Maximum gap near the Fermi level and maximum atomic spin moment for point defects in crystals that contain oxygen

This data set lists the maximum gap near the Fermi level and maximum atomic spin moment of 9 point defects in crystals that contain oxygen. All values were calculated with HSEsol in VASP 6.6.1. The crystal structures had been relaxed beforehand with PBEsol, not with the method used for these calculations.

| crystal | crystal structure | defect | max. gap near the Fermi level (eV) | max. spin moment of an atom (μB) |
|---|---|---|---|---|
| ScFeBi2O6 | R3 | Ti-doped, cell of 30 atoms | 1.432 | 4.19 |
| BaSrNiMoO6 | F-43m | Co-doped, cell of 40 atoms | 1.838 | 1.72 |
| Sc2ZnO4 | R3m | Ti-doped, cell of 28 atoms | 2.770 | 0.88 |
| LaSc2RuO6 | R3 | 25% Zr | 1.486 | 0.86 |
| ScBiO3 | R3c | Ti-doped, cell of 30 atoms | 3.043 | 0.78 |
| Zn3CdO4 | Amm2 | 16.7% Cu | 1.639 | 0.78 |
| Mg2TiO4 | spinel | 3.12% Cl | 3.566 | 0.61 |
| Th2CeO6 | Immm | Th vacancy, cell of 35 atoms | 2.150 | 0.51 |
| LuYO3 | P3m1 | Ba-doped, +1% biaxial strain in the (0001) plane, cell of 30 atoms | 5.404 | 0.16 |

At 4.19 μB, the maximum atomic spin moment of Ti-doped ScFeBi2O6 is the largest in the table, whereas that of Ba-doped LuYO3, at 0.16 μB, is the smallest. There is a broad tendency for a larger maximum atomic spin moment to go with a smaller maximum gap near the Fermi level. Ti-doped Sc2ZnO4 and Zn3CdO4 with 16.7% Cu go against this tendency. The maximum atomic spin moment of Ti-doped Sc2ZnO4 is larger (0.88 μB compared with 0.78 μB), but its maximum gap near the Fermi level, at 2.770 eV, is larger than the 1.639 eV of Zn3CdO4 with 16.7% Cu.